### Point defects in crystals that contain lead: distance to the site's neighbours, change in volume per atom and maximum gap near the Fermi level

We calculated distance to the site's neighbours, change in volume per atom and maximum gap near the Fermi level for 8 point defects in crystals that contain lead with PBEsol, using the unnamed code. The table gives the results.

```
crystal     crystal structure                      defect  mean distance to neighbours (Å)  change in volume (%)  max. gap near the Fermi level (eV)
Pb5Te2Se2S                R3m  As-doped, cell of 30 atoms                           2.9740                  -1.8                                 0.2
PbTe                rock salt  Sb-doped, cell of 32 atoms                           3.1429                  -0.9                                 0.4
ScTaPb2O6                Pmm2  Sn-doped, cell of 40 atoms                           2.5497                   0.0                                 2.3
SrHfTiPbO6                I-4   V-doped, cell of 40 atoms                           1.9305                  -0.6                                 1.8
Pb3O4                    Pbam  Sn-doped, cell of 28 atoms                           2.1155                  -1.6                                 0.9
WPb2O5                   C2/m  Ta-doped, cell of 32 atoms                           1.8567                  -3.2                                 2.8
Pb5Te3Se2                R-3m  Na-doped, cell of 30 atoms                           3.0792                  -1.1                                 0.7
HfPbO3                   Pbam  Al-doped, cell of 40 atoms                           1.8318                  -2.2                                 2.7
```

The maximum gap near the Fermi level ranges from 0.2 eV for As-doped Pb5Te2Se2S to 2.8 eV for Ta-doped WPb2O5. The maximum gap near the Fermi level and the distance to the site's neighbours largely run against each other: a larger maximum gap near the Fermi level usually comes with a smaller distance to the site's neighbours. Sb-doped PbTe departs from this. Its maximum gap near the Fermi level is larger than that of As-doped Pb5Te2Se2S (0.4 eV against 0.2 eV), yet its distance to the site's neighbours is larger (3.1429 Å against 2.9740 Å). Of the crystals listed, 3 contain tellurium. Their mean maximum gap near the Fermi level is 0.4 eV, compared with 2.1 eV for the others.